# Calculated values of work function, density of states near the Fermi level and energy above the bulk across single layers

The table below lists the work function, density of states near the Fermi level and energy above the bulk of 8 single layers, calculated with r2SCAN+D3(BJ) in the unnamed code.

| crystal | work function (eV) | DOS within 0.2 eV of the Fermi level (states/eV per atom) | energy above the bulk (J/m²) |
|---|---|---|---|
| Ta5Te2 | 3.82 | 0.598 | 0.68 |
| HfTaNb2S8 | 5.58 | 0.358 | 0.44 |
| VS2 | 5.59 | 0.761 | 0.50 |
| TaWMoS6 | 5.90 | 0.282 | 0.48 |
| NbW2S6 | 5.94 | 0.304 | 0.49 |
| Nb2W2MoS10 | 5.99 | 0.331 | 0.48 |
| NbMoS4 | 6.18 | 0.450 | 0.49 |
| VSnS4 | 6.39 | 0.201 | 0.34 |

The energy above the bulk and the density of states near the Fermi level broadly move together: crystals with a higher energy above the bulk mostly show a higher density of states near the Fermi level. Compare NbW2S6 with HfTaNb2S8: the former has the higher energy above the bulk, at 0.49 J/m² against 0.44 J/m², but its density of states near the Fermi level of 0.304 states/eV per atom is lower than the 0.358 states/eV per atom of HfTaNb2S8.

At 0.761 states/eV per atom, the density of states near the Fermi level of VS2 is the highest in the set. At the other end, VSnS4 has a density of states near the Fermi level of 0.201 states/eV per atom. The 3 crystals that contain tungsten have a mean density of states near the Fermi level of 0.306 states/eV per atom, compared with 0.474 states/eV per atom for the rest.